The table lists 10 crystals that contain nitrogen together with their estimated Vickers hardness, Debye temperature and elastic constant C13, calculated with PET-OMat-S in UPET. The column of mean atomic masses does not derive from the calculations. It follows from the composition given by the formula.

```
crystal,mean atomic mass (u),estimated Vickers hardness (GPa),elastic Debye temperature (K),C13 (GPa)
Al3GaB2N6 (P3m1),21.36,15.3,815.6,99
Al2GaB2N5 (R3m),21.53,16.6,840.3,97
GaAlN2 (R3m),31.18,17.3,735.2,72
Al4InP4N (R3m),36.07,4.5,388.6,48
InSiCN (P3m1),42.23,16.1,621.2,67
AlGa2In2N5 (I-4m2),46.61,12.4,523.8,117
AlGa2As2N (I-4m2),55.05,7.0,384.9,59
AlGa6As4N3 (R3m),56.22,5.8,347.0,45
GaIn5N6 (P31m),60.66,9.3,408.0,73
Ga3As2N (I-4m2),62.17,7.3,369.5,54
```

The elastic constant C13 ranges from 45 GPa for AlGa6As4N3 to 117 GPa for AlGa2In2N5. A higher Debye temperature goes, as a rule, with a higher elastic constant C13. A counterexample is provided by Al2GaB2N5 and AlGa2In2N5. The Debye temperature is 840.3 K for Al2GaB2N5 and 523.8 K for AlGa2In2N5, so that of Al2GaB2N5 is higher. The elastic constant C13 is 97 GPa for Al2GaB2N5 and 117 GPa for AlGa2In2N5, so that of Al2GaB2N5 is lower. The tendency is also violated by InSiCN relative to GaIn5N6. With 621.2 K, the Debye temperature of InSiCN is higher than the 408.0 K of GaIn5N6, whereas the elastic constant C13 of InSiCN is lower, at 67 GPa against 73 GPa. The mean elastic constant C13 is 53 GPa over the 3 crystals that contain arsenic and 82 GPa over the remaining ones.